A comparison of linear thermal expansion coefficient at 300 K and bulk modulus across crystals of space group I-42m that contain oxygen

The linear thermal expansion coefficient at 300 K and bulk modulus shown below were computed for 6 crystals of space group I-42m that contain oxygen using PBEsol in VASP. Note that the mean atomic mass is determined by the composition, not by the calculations.

\begin{tabular}{lrrr}
\hline
crystal & linear thermal expansion at 300 K (×10⁻⁶/K) & bulk modulus (GPa) & mean atomic mass (u) \\
\hline
Rb3NbO8 & 37.42 & 32.29 & 40 \\
Rb3VO8 & 36.33 & 33.78 & 36 \\
Zr3HfO8 & 11.40 & 194.49 & 48 \\
Cs3TaO8 & 35.10 & 30.21 & 59 \\
ZrHf3O8 & 11.92 & 202.44 & 63 \\
Rb3TaO8 & 37.25 & 32.22 & 47 \\
\hline
\end{tabular}

Crystals with a higher mean atomic mass tend to have a smaller linear thermal expansion coefficient at 300 K. Among the departures from this tendency is Rb3NbO8. Its mean atomic mass of 40 u exceeds the 36 u of Rb3VO8, whereas its linear thermal expansion coefficient at 300 K (37.42 ×10⁻⁶/K) is larger than the 36.33 ×10⁻⁶/K found for Rb3VO8. Moving one element down its group does not shift the linear thermal expansion coefficient at 300 K in a single direction, as the series Rb3VO8 36.33 ×10⁻⁶/K, Rb3NbO8 37.42 ×10⁻⁶/K, Rb3TaO8 37.25 ×10⁻⁶/K shows. The largest linear thermal expansion coefficient at 300 K in the table belongs to Rb3NbO8 (37.42 ×10⁻⁶/K), and the smallest to Zr3HfO8 (11.40 ×10⁻⁶/K).